The table lists the formation energy and mean nearest-neighbour distance of 9 crystals of space group Pm that contain nitrogen, as calculated with PBE in VASP 6.6.1.

| crystal | formation energy (eV/atom) | mean nearest-neighbour distance (Å) |
|---|---|---|
| Ga3As3N8 | 0.33 | 1.84 |
| GeSn5N8 | 0.29 | 2.00 |
| AlGa3In4SbN7 | -0.09 | 2.06 |
| TaW5N6 | -0.26 | 2.19 |
| Sc2AlGaIn2N6 | -0.65 | 2.18 |
| TaNb3N4 | -0.80 | 2.05 |
| Hf2GeN4 | -0.97 | 1.95 |
| Hf3Si3N8 | -1.17 | 1.83 |
| Y3Sc4AlN8 | -1.65 | 2.22 |

The formation energy shows no clear dependence on the mean nearest-neighbour distance among these crystals.